**On the maximum gap near the Fermi level, change in volume per atom and substitution energy of point defects in crystals that contain gallium**

Below are the maximum gap near the Fermi level, change in volume per atom and substitution energy of 8 point defects in crystals that contain gallium. All values were calculated with PBEsol in the unnamed plane-wave code.

| crystal | crystal structure | defect | max. gap near the Fermi level (eV) | change in volume (%) | substitution energy (eV) |
|---|---|---|---|---|---|
| Al2Ga3As5 | R3m | P-doped, cell of 40 atoms | 0.839 | -0.572 | -0.2 |
| GaAs | wurtzite | Al-doped, cell of 48 atoms | 0.486 | 0.079 | -0.2 |
| GaP | wurtzite | Cd-doped, −0.75% biaxial strain in the (0001) plane, cell of 36 atoms | 1.194 | 0.830 | 1.5 |
| AlGa3As2P2 | Cm | Cd-doped, cell of 32 atoms | 0.955 | 1.106 | 1.4 |
| SrGa2Te2Se2 | Cccm | I-doped, cell of 28 atoms | 0.842 | 1.350 | 0.7 |
| Al2GaInN4 | Cm | Ge-doped, cell of 32 atoms | 1.293 | 1.395 | 3.7 |
| GaAlP2 | P3m1 | Pb-doped, cell of 36 atoms | 0.714 | 2.224 | 2.5 |
| GaBO3 | R-3c | Sn-doped, cell of 40 atoms | 2.816 | 4.168 | 2.6 |

A larger change in volume per atom tended to go with a higher substitution energy. A counterexample was I-doped SrGa2Te2Se2 compared with Cd-doped GaP. Its change in volume per atom of 1.350 % exceeded the 0.830 % of Cd-doped GaP, but its substitution energy of 0.7 eV was lower than the 1.5 eV of Cd-doped GaP. Across the table, the 3 crystals that contain arsenic had a mean substitution energy of 0.3 eV, and the others one of 2.2 eV.

All defects were treated as neutral, with energies referred to exchange of atoms with the pure elements.